# Density of states near the Fermi level and work function across films that contain silicon

I ran r2SCAN calculations in VASP 6.6.1 on 7 films that contain silicon, and the table below collects their density of states near the Fermi level and work function. Structures had been relaxed with PBEsol prior to these runs.

```json
[
  {"crystal": "Ni3PtSi4(001)", "crystal structure": "–", "film": "11 Å, Pt at the surface", "DOS within 0.2 eV of the Fermi level (states/eV per atom)": 0.30, "work function (eV)": 4.6},
  {"crystal": "SiC(100)", "crystal structure": "Ama2", "film": "4.3 Å", "DOS within 0.2 eV of the Fermi level (states/eV per atom)": 0.19, "work function (eV)": 4.9},
  {"crystal": "TiPtSi2(010)", "crystal structure": "Pmn2_1", "film": "10.9 Å", "DOS within 0.2 eV of the Fermi level (states/eV per atom)": 0.45, "work function (eV)": 4.1},
  {"crystal": "PdPtSi(100)", "crystal structure": "I-4m2", "film": "6.1 Å", "DOS within 0.2 eV of the Fermi level (states/eV per atom)": 0.21, "work function (eV)": 4.9},
  {"crystal": "ZrTaIr2Si2(100)", "crystal structure": "Pmn2_1", "film": "7.7 Å", "DOS within 0.2 eV of the Fermi level (states/eV per atom)": 0.61, "work function (eV)": 4.6},
  {"crystal": "Ta3Si2Ge4(001)", "crystal structure": "C222", "film": "6.7 Å", "DOS within 0.2 eV of the Fermi level (states/eV per atom)": 0.93, "work function (eV)": 4.3},
  {"crystal": "NiSi(001)", "crystal structure": "Pnma", "film": "13.8 Å", "DOS within 0.2 eV of the Fermi level (states/eV per atom)": 0.38, "work function (eV)": 4.5}
]
```

The work function and the density of states near the Fermi level tend to move in opposite directions in this table. I note an exception in ZrTaIr2Si2(100) and NiSi(001). The work function is 4.6 eV for ZrTaIr2Si2(100) and 4.5 eV for NiSi(001), and the density of states near the Fermi level is 0.61 states/eV per atom and 0.38 states/eV per atom, so the density of states near the Fermi level of ZrTaIr2Si2(100) is higher.